The ionisation energy, electron affinity and minimum direct gap of films that contain potassium

For 12 films that contain potassium, the ionisation energy, electron affinity and minimum direct gap were calculated with PBE0@PBE, using GPAW, and are collected in the table below. The structures used here come from an earlier relaxation with PBE.

```
crystal           crystal structure                     film  ionisation energy (eV)  electron affinity (eV)  minimum direct gap (eV)
KI(110)                   CsCl type                   15.4 Å                    6.12                     1.4                     4.68
K3P(0001)                  P6_3/mmc                   15.2 Å                    2.92                     1.5                     1.48
KCl(110)                          –   11 Å, K at the surface                    7.22                     0.9                     6.30
CsKSnCl6(110)                 F-43m                   14.9 Å                    8.66                     3.9                     4.76
KNaTe(001)                     Pnma                   14.1 Å                    4.48                     1.3                     3.19
K2S3(100)                    Cmc2_1                   14.7 Å                    5.76                     2.7                     3.09
K3BrCl2(001)                   Immm                   13.8 Å                    7.08                     0.9                     6.18
KIO4(001)                    I4_1/a                   13.0 Å                    9.53                     4.2                     5.30
K2Sn2SbAs(11-20)               P3m1                    8.7 Å                    3.13                     1.4                     1.73
KClO4(001)                     Pnma                   11.2 Å                    9.12                     0.9                     8.20
K3Ag2Cl5(110)                     –  11 Å, Ag at the surface                    8.46                     4.0                     4.55
KLaPdO3(100)                   C2/m                   13.0 Å                    4.60                     1.8                     3.13
```

There is a general trend in the table. When the ionisation energy is higher, the minimum direct gap is in most cases larger as well. An exception can be seen in CsKSnCl6(110) and KCl(110). With an ionisation energy of 8.66 eV against 7.22 eV, CsKSnCl6(110) has the higher ionisation energy, and still its minimum direct gap is smaller: 4.76 eV against 6.30 eV for KCl(110). The largest minimum direct gap belongs to KClO4(001), at 8.20 eV. The smallest minimum direct gap belongs to K3P(0001), at 1.48 eV. The 5 crystals that contain chlorine have a mean minimum direct gap of 6.00 eV. For the others, the mean is 3.23 eV.